The values in this table come from HSE06 calculations in VASP 6.6.1 and cover the maximum gap near the Fermi level and maximum atomic spin moment of 14 point defects in crystals that contain titanium. A relaxation with PBEsol precedes these calculations and supplies the crystal structures.

```
crystal    crystal structure                                       defect  max. gap near the Fermi level (eV)  max. spin moment of an atom (μB)
Rb4TiSe4               P-43m            Rb interstitial, cell of 37 atoms                                1.76                               0.2
Zr2HfTiO8                 Pm             H interstitial, cell of 25 atoms                                3.37                               0.8
ZrTiPb2O6               P4mm  middle pair of Cl dopants, cell of 30 atoms                                1.98                               0.8
MgTiO3                     –            Cl-doped, sheet, cell of 30 atoms                                3.16                               0.4
SrTiO3      cubic perovskite                                        25% V                                2.06                               0.9
Ti2Si3C5                 R3m                                      6.67% N                                1.11                               0.2
HfTiPb2O6               Pmm2          Ti-on-Pb antisite, cell of 30 atoms                                1.46                               1.1
TiCdCl6                    –            Nb-doped, sheet, cell of 32 atoms                                2.31                               0.7
TiSiC2                  P3m1                    P-doped, cell of 48 atoms                                1.08                               0.2
ZrHf2TiO8               C2/m                 Hf vacancy, cell of 35 atoms                                2.00                               0.6
TiO2                P4_2/mnm                 Ti vacancy, cell of 23 atoms                                1.86                               0.4
Hf3TiO8                I-42m             H interstitial, cell of 25 atoms                                3.61                               0.8
BaTiO3                   R3m                   In-doped, cell of 35 atoms                                3.72                               0.1
HfTi3O8                   P2   Ti vacancy (site 1 of 3), cell of 23 atoms                                1.92                               0.7
```

We find no clear link between the maximum gap near the Fermi level and the maximum atomic spin moment in this set. For the 10 crystals that contain oxygen, the mean maximum gap near the Fermi level comes to 2.51 eV. The remaining crystals average 1.56 eV.